## Table of distance to the site's neighbours and change in volume per atom for point defects in crystals that contain platinum

Ran 14 point defects in crystals that contain platinum in MACE 0.3.16 with MACE-MPA-0. The table lists the resulting distance to the site's neighbours and change in volume per atom.

| crystal | crystal structure | defect | mean distance to neighbours (Å) | change in volume (%) |
|---|---|---|---|---|
| PtSi | Pnma | 6.25% Pb | 2.81 | 2.9 |
| AgPt3 | Cu3Au type | 3.7% Ga | 2.80 | -0.1 |
| FePt3 | Cu3Au type | 12.5% Ru | 2.78 | 0.2 |
| Ni4Pt4Si5Ge3 | Pm | 25% Ga | 2.76 | 1.7 |
| PtSnSe | P2_13 | Bi-doped, cell of 24 atoms | 2.74 | 1.0 |
| BaPt5 | P6/mmm | 10% Zn | 2.68 | -0.6 |
| Al6NiPt3 | P3m1 | Cu-doped, cell of 30 atoms | 2.68 | -0.7 |
| PdPtSi2 | P2_1/m | 6.25% Ge | 2.66 | 0.7 |
| NiPt3Si4 | Pm | 8.33% Ga | 2.65 | 0.5 |
| Fe2Ni3Pt3 | P4mm | 16.7% Cu | 2.63 | 0.5 |
| Ni2Pt | P-3m1 | 12.5% Al | 2.62 | 0.9 |
| Al2Pt | antifluorite | 6.25% Zn | 2.61 | 0.1 |
| NiPtSi2 | Pmc2_1 | 25% Cu | 2.59 | 1.1 |
| FeNi6Pt | P4/mmm | Pd-doped, cell of 32 atoms | 2.59 | -0.1 |

7 crystals contain nickel. Their mean distance to the site's neighbours is 2.65 Å. The others average 2.73 Å. In this table, distance to the site's neighbours does not track change in volume per atom in any visible way.